### Computed formation energy, density and effective electron mass in crystals that contain phosphorus

This table holds 11 crystals that contain phosphorus. The formation energy, density and effective electron mass shown for each were calculated with r2SCAN+D3(BJ) in the unnamed code.

```
crystal   structure  formation energy (eV/atom)  density (g/cm³)  electron mass (mₑ)
As3PS6           Pm                       -0.15            3.393                0.30
ZnSnAsP          Cc                       -0.26            5.118                0.06
B2PN           Amm2                       -0.27            2.207                0.47
ZnP2         Pna2_1                       -0.31            3.647                0.48
Ag5PS4I2       Amm2                       -0.33            5.584                0.23
GaPSe2S2         C2                       -0.47            3.733                0.71
Cs4CdAsP        R3m                       -0.51            3.875                0.30
AlGa2P3        P3m1                       -0.59            3.572                0.38
AlPSe2S2         C2                       -0.61            3.236                0.67
LiPO2          P3m1                       -1.53            2.466                1.27
BaPIO2         Cmcm                       -2.07            4.804                0.97
```

Of all entries, LiPO2 has the largest effective electron mass, at 1.27 mₑ, and ZnSnAsP the smallest, at 0.06 mₑ. A larger effective electron mass tends to come with a lower formation energy here, although the pattern is not strict. There are exceptions, such as ZnP2 and Cs4CdAsP: ZnP2 has the larger effective electron mass (0.48 mₑ against 0.30 mₑ), yet its formation energy is higher (-0.31 eV/atom against -0.51 eV/atom). A mean effective electron mass of 0.22 mₑ holds for the 3 crystals that contain arsenic, and one of 0.65 mₑ for all others.